## Calculated minimum optical phonon frequency, shear modulus, density and bulk modulus of crystals of space group R3m

We calculated the minimum optical phonon frequency, shear modulus, density and bulk modulus of 7 crystals of space group R3m with PET-OMat-S, using UPET 0.3.1, and the results are listed below.

| crystal | min. optical phonon at Γ (cm⁻¹) | shear modulus (GPa) | density (g/cm³) | bulk modulus (GPa) |
|---|---|---|---|---|
| CoCuPt2 | 52.28 | 81 | 15.42 | 199 |
| Ga4In3P7 | 34.77 | 38 | 4.29 | 66 |
| Y2ZnP2Br2 | 31.67 | 11 | 3.93 | 34 |
| Be3Cd2TeS4 | 29.49 | 25 | 4.20 | 59 |
| SrTiNi2P2 | 73.80 | 43 | 5.02 | 94 |
| Al3CoNi | 104.17 | 52 | 4.84 | 109 |
| Co3Ni2Pd2 | 52.50 | 81 | 9.78 | 186 |

If you compare pairs of crystals, the one with the higher shear modulus mostly also has the higher bulk modulus. A calculated crystal is not always one that can be made. Some of the crystals here exist only on paper, and calculations like these cannot settle the question.